The table lists the density of states near the Fermi level, formation energy and lattice parameter a of 6 crystals of space group P-3m1 that contain sulfur, which I calculated with LDA in SIESTA.

| crystal | DOS within 0.2 eV of the Fermi level (states/eV per atom) | formation energy (eV/atom) | a (Å) |
|---|---|---|---|
| As3Se2S | 0.6 | 0.0295 | 3.924 |
| In2SeS2 | 0.5 | -0.4003 | 3.913 |
| Ga2SeS2 | 0.5 | -0.5047 | 3.604 |
| TaSn2S6 | 0.2 | -0.8329 | 3.534 |
| Nb2CS2 | 0.3 | -1.1401 | 3.231 |
| ReSeS | 0.6 | -0.3925 | 3.120 |

Broadly, the formation energy rises with the density of states near the Fermi level across the table, though not in every case. Nb2CS2 and TaSn2S6 go against this. Nb2CS2 has the higher density of states near the Fermi level of the two (0.3 states/eV per atom against 0.2 states/eV per atom), but its formation energy of -1.1401 eV/atom is lower than the -0.8329 eV/atom of TaSn2S6.